# Electron affinity, band gap and ionisation energy for a set of films that contain magnesium

The table below lists the electron affinity, band gap and ionisation energy of 7 films that contain magnesium, calculated with HSEsol in VASP. Prior to these calculations, the crystal structures were relaxed with HSE06.

```
crystal,crystal structure,film,electron affinity (eV),band gap (eV),ionisation energy (eV)
Mg6Se5S(010),C2/m,17.2 Å,3.545,1.99,5.537
MgCN2(11-20),P6_3/mmc,8.1 Å,1.669,4.29,5.964
Mg2ZnCdO4(11-20),P3m1,6.7 Å,3.507,2.98,6.489
Sr2MgSb2(010),Cmc2_1,8.8 Å,2.067,1.33,3.394
Mg2Zn2HgSe5(100),I-4m2,8.3 Å,3.923,2.21,6.130
MgSnPbSe3(11-20),P3m1,4.1 Å,3.037,2.50,5.541
MgS(11-20),wurtzite,10.1 Å,2.737,4.42,7.157
```

Among these crystals, the band gap is largest for MgS(11-20) (4.42 eV) and smallest for Sr2MgSb2(010) (1.33 eV). As a general tendency, rather than a rule, the crystals with a larger band gap are also those with a higher ionisation energy. Compared with Mg2ZnCdO4(11-20), MgCN2(11-20) has the larger band gap (4.29 eV against 2.98 eV) and nevertheless the lower ionisation energy (5.964 eV against 6.489 eV), contrary to the tendency. Averaged over the 3 crystals that contain selenium, the band gap is 2.23 eV. For the others, the mean is 3.25 eV.